For each of 9 crystals that contain strontium, we calculated the longitudinal speed of sound, elastic constant C44 and volume per atom with SevenNet-l3i5, using SevenNet 0.13.0.

```
crystal     structure  longitudinal speed of sound (km/s)  C44 (GPa)  volume per atom (Å³)
Ba2SrNb3O9      P-3m1                                 6.6         91                14.131
BaSrHfTiO6      F-43m                                 6.6         89                13.582
Sr2TiNbO6      P4/mmm                                 7.2         67                13.020
Sr2FeBiO6      P4/mmm                                 5.9         59                14.055
Sr4CaO5          I4/m                                 5.9         54                16.953
BaSr2O3         P-3m1                                 5.2         48                19.049
BaSrTi2O6         R3m                                 5.5         27                12.954
Sr6SiGeO2      P4/mmm                                 4.1         21                26.237
Ba2Sr2P2O      I4/mmm                                 4.2         13                28.787
```

Sorting the table by longitudinal speed of sound shows the volume per atom mostly decreasing as the longitudinal speed of sound increases. The trend has exceptions. Ba2SrNb3O9 has a higher longitudinal speed of sound than BaSrTi2O6 (6.6 km/s against 5.5 km/s), yet its volume per atom, 14.131 Å³, is larger than that of BaSrTi2O6, 12.954 Å³.

Calculations of this kind do not show whether all of these crystals can be made, and some of them exist only on paper.